### Band gap and mean nearest-neighbour distance for a set of crystals of four elements

The band gap and mean nearest-neighbour distance in the following table were computed in Quantum ESPRESSO with PBE, for 10 crystals of four elements. The mean atomic mass column does not come from the calculations but from the chemical formula.

```
crystal     structure  band gap (eV)  mean atomic mass (u)  mean nearest-neighbour distance (Å)
Sc2AlGaO6       P-6m2            3.0                    28                                1.959
MgMn3Cu2O8       R-3m            0.2                    32                                1.956
Sr2ZrTiO6        Amm2            2.9                    41                                2.073
Sc2AlIn2N5       I4mm            0.2                    42                                2.159
CsRbGeF6         P3m1            5.8                    45                                2.112
YGaIn2O6           R3            2.0                    48                                2.083
Ba2CaIrO6       Fm-3m            0.0                    60                                2.190
Zn3CdSe2S2       Fmm2            1.2                    66                                2.425
CsRbPdC2         P3m1            1.7                    70                                2.223
Al2Ru3W3Si        P-6            0.0                   104                                2.469
```

Al2Ru3W3Si has the largest mean nearest-neighbour distance in the table, 2.469 Å, and MgMn3Cu2O8 the smallest, 1.956 Å. On the whole, the mean atomic mass tends to be higher where the mean nearest-neighbour distance is larger. This does not hold for Sc2AlIn2N5 and YGaIn2O6. Although Sc2AlIn2N5 has a larger mean nearest-neighbour distance, 2.159 Å against 2.083 Å, its mean atomic mass of 42 u is lower than the 48 u of YGaIn2O6.

Keep in mind that PBE usually gives band gaps that are smaller than those found in measurements.